### Calculated maximum gap near the Fermi level and defect formation energy of point defects in crystals that contain sulfur

The table lists the maximum gap near the Fermi level and defect formation energy of 10 point defects in crystals that contain sulfur, which we calculate with rev-vdW-DF2 in Quantum ESPRESSO 7.5.

```
crystal     crystal structure                                               defect  max. gap near the Fermi level (eV)  defect formation energy (eV)
Mo4Se7S                    Pm     S-on-Se antisite (site 4 of 7), cell of 24 atoms                                0.83                        -0.522
ZrHf3Se5S3                 Cm     Se-on-S antisite (site 2 of 3), cell of 24 atoms                                0.41                         0.524
ZnIn2S4                   R3m  S vacancy (next to 3 In and 1 Zn), cell of 27 atoms                                0.66                         1.813
ZrSeS                    P3m1                   S-on-Se antisite, cell of 27 atoms                                0.53                        -0.502
PtSnSe2S2                P3m1    Pt-on-S antisite (next to 3 Sn), cell of 24 atoms                                0.71                         1.357
PdPtSe2S2              P2_1/c                  Se-on-Pd antisite, cell of 24 atoms                                0.21                         1.600
W2Se3S                   P3m1     S-on-Se antisite (site 2 of 3), cell of 24 atoms                                0.91                        -0.614
GeSb2S4                   R3m                     H interstitial, cell of 29 atoms                                0.24                         0.527
Ge2SeS                 Pmn2_1                  Ge-on-Se antisite, cell of 32 atoms                                0.21                         1.999
GeSnTeS                   R3m                         Te vacancy, cell of 27 atoms                                0.40                         2.071
```

The defect formation energy ranges from -0.614 eV for the S-on-Se antisite in W2Se3S to 2.071 eV for the Te vacancy in GeSnTeS. Crystals with a larger maximum gap near the Fermi level tend to have a lower defect formation energy, although the trend is not strict. The tendency does not hold for the S vacancy in ZnIn2S4 and the H interstitial in GeSb2S4. With a maximum gap near the Fermi level of 0.66 eV, the S vacancy in ZnIn2S4 exceeds the H interstitial in GeSb2S4 (0.24 eV) in this respect, but its defect formation energy of 1.813 eV is higher than that of the H interstitial in GeSb2S4, which is 0.527 eV. All defects are neutral, and their energies refer to atoms exchanged with the pure elements.